Germanium-doped crystals and their distance to the site's neighbours and change in volume per atom

We tabulate the distance to the site's neighbours and change in volume per atom for 17 germanium-doped crystals. Every entry was calculated. The method is r2SCAN+rVV10, and the program is the unnamed code.

```
crystal     crystal structure                      defect  mean distance to neighbours (Å)  change in volume (%)
HgO                    P3_221  Ge-doped, cell of 24 atoms                            1.772                -3.174
Al2GaB3N6                P3m1  Ge-doped, cell of 48 atoms                            1.917                 3.164
NbInO4                   P2/c  Ge-doped, cell of 24 atoms                            2.008                -2.859
Mg2C             antifluorite  Ge-doped, cell of 48 atoms                            2.182                -0.477
GaAlN2                   P3m1  Ge-doped, cell of 48 atoms                            2.220                 3.510
LiNbO3                    R3c  Ge-doped, cell of 40 atoms                            2.243                 3.239
Ga2S3                      Cc  Ge-doped, cell of 30 atoms                            2.389                 1.295
LaBiTeO2                 I4mm  Ge-doped, cell of 25 atoms                            2.453                 1.906
Cr3Si                   Pm-3n  Ge-doped, cell of 32 atoms                            2.526                 0.546
Sb2S3                    Pnma  Ge-doped, cell of 40 atoms                            2.536                 1.738
SnSe2               CdI2 type  Ge-doped, cell of 27 atoms                            2.569                -1.852
In3AgP2Te2              P-4m2  Ge-doped, cell of 32 atoms                            2.577                -0.556
CdSiP2                  I-42d  Ge-doped, cell of 40 atoms                            2.577                 0.107
AlAs                NiAs type  Ge-doped, cell of 48 atoms                            2.660                 0.492
SnS2                    Fd-3m  Ge-doped, cell of 24 atoms                            2.787                 1.187
SnSb4Se7                P-3m1  Ge-doped, cell of 48 atoms                            2.885                -0.308
Bi4Sb2Te9                C2/m  Ge-doped, cell of 30 atoms                            3.040                -1.710
```

Ge-doped GaAlN2 has the largest change in volume per atom in the table, at 3.510 %. Ge-doped HgO has the smallest, at -3.174 %. In this table, the distance to the site's neighbours and the change in volume per atom show no clear relation. Among the crystals here, 3 contain gallium. For these, the change in volume per atom averages 2.656 %. For all others it averages -0.123 %. Ge-doped Mg2C and Ge-doped GaAlN2 have nearly the same distance to the site's neighbours, 2.182 Å and 2.220 Å. Their change in volume per atom differs clearly, -0.477 % against 3.510 %.